The table below lists the Young's modulus and elastic constant C11 of 10 crystals that contain nitrogen, all calculated with PET-OMat-S in UPET 0.3.1.

```
crystal     structure  Young's modulus (GPa)  C11 (GPa)
VMoN2            P312                  550.1        548
HfWN2           P-3m1                  454.9        479
TiMoCN           P3m1                  389.5        478
RuWN           P4/nmm                  365.5        629
ZrHfCN           P3m1                  357.2        443
Hf4CN2         I4/mmm                  305.6        411
Ti2Nb3CrN6       P3m1                  304.0        419
Ga6AsN5          P31m                  209.9        256
MgGeN2          I-42d                  203.7        233
HfVN2             R3m                  194.8        298
```

The elastic constant C11 spans a range from 233 GPa for MgGeN2 up to 629 GPa for RuWN. Crystals with a higher Young's modulus tend to have a higher elastic constant C11 as well, though the rule is not without exceptions. One departure from the rule is found in HfWN2, whose Young's modulus of 454.9 GPa is higher than the 365.5 GPa of RuWN, while its elastic constant C11 of 479 GPa is lower than the 629 GPa of RuWN.